Crystals of two elements: mean nearest-neighbour distance and Fermi velocity

This table contains 11 crystals of two elements with their mean nearest-neighbour distance and Fermi velocity, calculated with r2SCAN-L in VASP. Mean atomic mass is derived from the formula, not from the calculations.

\begin{tabular}{lrrr}
\hline
crystal & mean nearest-neighbour distance (Å) & mean atomic mass (u) & mean Fermi velocity (×10⁵ m/s) \\
\hline
CdO (CsCl type) & 2.524 & 64 & 1.4 \\
TiRh (P4/mmm) & 2.699 & 75 & 3.5 \\
TiCu (P4/nmm) & 2.592 & 56 & 3.7 \\
TiPt (CsCl type) & 2.748 & 121 & 3.9 \\
PtRu (CsCl type) & 2.695 & 148 & 3.9 \\
FeCu (P4/mmm) & 2.524 & 60 & 4.0 \\
NiCu3 (I4/mmm) & 2.518 & 62 & 5.4 \\
CoSi2 (fluorite) & 2.307 & 38 & 7.4 \\
In2Ir (P4/mmm) & 2.814 & 141 & 8.0 \\
Al2Ir (antifluorite) & 2.537 & 82 & 8.4 \\
Ag3Sn (Fm-3m) & 2.936 & 111 & 11.4 \\
\hline
\end{tabular}

The largest value of Fermi velocity belongs to Ag3Sn (11.4 ×10⁵ m/s), the smallest to CdO (1.4 ×10⁵ m/s). There is no evident relation between mean atomic mass and Fermi velocity among these crystals.